# Crystals that contain lead: formation energy, mean nearest-neighbour distance and band gap

Using VASP and the TPSS method, we computed the formation energy, mean nearest-neighbour distance and band gap for 13 crystals that contain lead, and the table gathers them in one place. Only the mean atomic mass does not come from the calculations, since it is determined by the formula.

```
crystal             structure  formation energy (eV/atom)  mean nearest-neighbour distance (Å)  band gap (eV)  mean atomic mass (u)
Hf2TiPb3O9                 Pm                     -2.5498                               2.0695          2.420                  78.0
Zr2TiPb3O9                 Pm                     -2.4933                               2.0650          2.467                  66.4
Ca2ZrPbO6              P4/mmm                     -2.3660                               2.2453          1.033                  47.5
TiSnPb2O6                I4mm                     -1.9532                               2.0892          2.488                  67.7
CsPbI3       cubic perovskite                     -1.1223                               3.4654          1.600                 144.2
Pb4SeS3                 Pm-3m                     -0.5665                               3.0156          0.385                 125.5
Cd2SnPb2S5                R3m                     -0.5303                               2.8355          0.728                  91.8
Zr10AlSnPb6             P-31m                     -0.4092                               2.9216          0.000                 127.8
PbSe2                  I4/mcm                     -0.3904                               2.6679          0.000                 121.7
Pb2SeS3                  Fmm2                     -0.3474                               2.4719          0.000                  98.3
Ni3PtSiPb                P3m1                     -0.1353                               2.4345          0.000                 101.1
KPb2              cubic Laves                     -0.1172                               3.5675          0.000                 151.2
Au3Pb                   Fm-3m                      0.0356                               2.9666          0.000                 199.5
```

The mean nearest-neighbour distance and the mean atomic mass are broadly linked, in that crystals with a larger mean nearest-neighbour distance mostly show a higher mean atomic mass. Compare Ca2ZrPbO6 and Hf2TiPb3O9: the mean nearest-neighbour distance is larger for Ca2ZrPbO6 (2.2453 Å, against 2.0695 Å), while the mean atomic mass is lower (47.5 u, against 78.0 u).